Below are surface energy, density of states near the Fermi level and mean nearest-neighbour distance of 9 films that contain titanium. None of the values is measured. They were computed in the unnamed code with r2SCAN+rVV10.

| crystal | crystal structure | film | surface energy (J/m²) | DOS within 0.2 eV of the Fermi level (states/eV per atom) | mean nearest-neighbour distance (Å) |
|---|---|---|---|---|---|
| Ti2BC(100) | P2_1/m | 13.1 Å | 1.979 | 0.276 | 2.011 |
| ZrTi5N6(100) | C2/m | 19.2 Å | 2.070 | 0.430 | 2.093 |
| ZrHfTiN3(010) | Imm2 | 6.7 Å | 1.815 | 0.325 | 2.152 |
| Hf2TiC3(001) | I4/mmm | 13.5 Å | 1.996 | 0.132 | 2.189 |
| Ti2CoNi2Si4(11-20) | P3m1 | 3.8 Å | 2.290 | 0.688 | 2.261 |
| HfTiSi2Ge2(110) | F222 | 4.3 Å | 1.498 | 0.455 | 2.566 |
| TiSi(100) | Cmmm | 9.0 Å | 1.841 | 0.712 | 2.631 |
| Ti3Al2Mo(11-20) | P-3m1 | 8.9 Å | 2.513 | 0.901 | 2.671 |
| Ti2In5(100) | P4/mbm | 5.0 Å | 1.440 | 1.314 | 2.858 |

Sorting by density of states near the Fermi level roughly sorts by mean nearest-neighbour distance too. The crystals with a higher density of states near the Fermi level mostly show a larger mean nearest-neighbour distance. The trend fails for ZrTi5N6(100) and Hf2TiC3(001). By density of states near the Fermi level, ZrTi5N6(100) is ahead: 0.430 states/eV per atom against 0.132 states/eV per atom. By mean nearest-neighbour distance, the result is smaller for ZrTi5N6(100): 2.093 Å against 2.189 Å.